### Calculated ionisation energy, band gap and electron affinity for films that contain selenium

Calculations with RPBE in GPAW supplied the ionisation energy, band gap and electron affinity for the 7 films that contain selenium listed here. Before these calculations, the structures were relaxed with a different method, r2SCAN.

| crystal | crystal structure | film | ionisation energy (eV) | band gap (eV) | electron affinity (eV) |
|---|---|---|---|---|---|
| Li2Se(110) | antifluorite | 17.0 Å | 4.95 | 3.438 | 1.5 |
| SnPb2Se3(100) | Immm | 8.5 Å | 4.18 | 0.968 | 3.2 |
| PbSe(110) | rock salt | 13.2 Å | 4.50 | 0.993 | 3.5 |
| HfSe2(001) | P2_1/c | 9.9 Å | 5.16 | 1.026 | 4.1 |
| Hg2TeSe(11-20) | R3m | 9.1 Å | 4.96 | 0.787 | 4.2 |
| ZnHgSe2(11-20) | P3m1 | 8.3 Å | 5.54 | 1.348 | 4.2 |
| HfTiSe4(010) | P2_1/m | 7.7 Å | 5.84 | 0.828 | 5.0 |

A larger electron affinity usually goes along with a higher ionisation energy, although the pattern is not strict. The trend fails for SnPb2Se3(100) against Li2Se(110): SnPb2Se3(100) leads in electron affinity (3.2 eV against 1.5 eV), but its ionisation energy is lower (4.18 eV against 4.95 eV). The spread in electron affinity is bounded by Li2Se(110), at 1.5 eV, and HfTiSe4(010), at 5.0 eV.